I calculated the volume per atom and band gap of 11 crystals of space group I4/mmm that contain oxygen with PBE. The program used was VASP. The results are collected in the table.

| crystal | volume per atom (Å³) | band gap (eV) |
|---|---|---|
| Sr3Zr2O7 | 15.3 | 3.203 |
| Sr3Ti2O7 | 13.2 | 1.879 |
| Sr3Ru2O7 | 13.5 | 0.000 |
| VO | 9.8 | 0.000 |
| Sr3Hf2O7 | 14.9 | 3.669 |
| K4I2O | 36.4 | 1.285 |
| Sr2RuO4 | 13.9 | 0.000 |
| Sr2ZrO4 | 15.8 | 3.197 |
| CsRb5Br2O2 | 35.7 | 0.323 |
| Nb2PbAs2O9 | 12.9 | 1.342 |
| Cs5RbBr2O2 | 39.8 | 0.292 |

In the series Sr3Ti2O7 1.879 eV, Sr3Zr2O7 3.203 eV, Sr3Hf2O7 3.669 eV, one element is replaced by the next one down its group. Each step increases the band gap. In this table, the band gap and the volume per atom are not clearly related. The 6 crystals that contain strontium have a mean band gap of 1.991 eV. The other crystals have a mean band gap of 0.648 eV.

PBE tends to give band gaps below the measured values.